The table below lists the maximum atomic spin moment, maximum zone-centre phonon frequency without LO shift and lattice parameter a of 15 crystals with the cubic Laves structure, calculated at the PBEsol level with VASP 6.6.1.

| crystal | max. spin moment of an atom (μB) | max. phonon at Γ, no LO shift (cm⁻¹) | a (Å) |
|---|---|---|---|
| ZrFe2 | 1.730 | 345.9 | 6.920 |
| HfFe2 | 1.724 | 365.8 | 6.875 |
| YFe2 | 1.698 | 262.6 | 7.121 |
| ThFe2 | 1.659 | 254.0 | 7.246 |
| LuFe2 | 1.626 | 294.8 | 7.011 |
| ScFe2 | 1.521 | 344.1 | 6.840 |
| SrCo2 | 1.389 | 181.5 | 7.323 |
| LuCo2 | 1.015 | 278.7 | 6.949 |
| YCo2 | 0.985 | 249.7 | 7.043 |
| MgRu2 | 0.420 | 342.7 | 7.205 |
| TiTa2 | 0.413 | 262.3 | 7.622 |
| TaCo2 | 0.282 | 373.8 | 6.638 |
| LuMn2 | 0.282 | 291.9 | 7.010 |
| NbCo2 | 0.000 | 367.4 | 6.636 |
| TiCo2 | 0.000 | 393.0 | 6.544 |

Broadly, lattice parameter a and maximum zone-centre phonon frequency without LO shift move in opposite directions: where the lattice parameter a is larger, the maximum zone-centre phonon frequency without LO shift is usually lower. Compare MgRu2 with LuCo2: lattice parameter a 7.205 Å against 6.949 Å, maximum zone-centre phonon frequency without LO shift 342.7 cm⁻¹ against 278.7 cm⁻¹. Here the larger lattice parameter a comes with a higher maximum zone-centre phonon frequency without LO shift, contrary to the tendency. Of the crystals listed, TiCo2 has the highest maximum zone-centre phonon frequency without LO shift (393.0 cm⁻¹) and SrCo2 the lowest (181.5 cm⁻¹).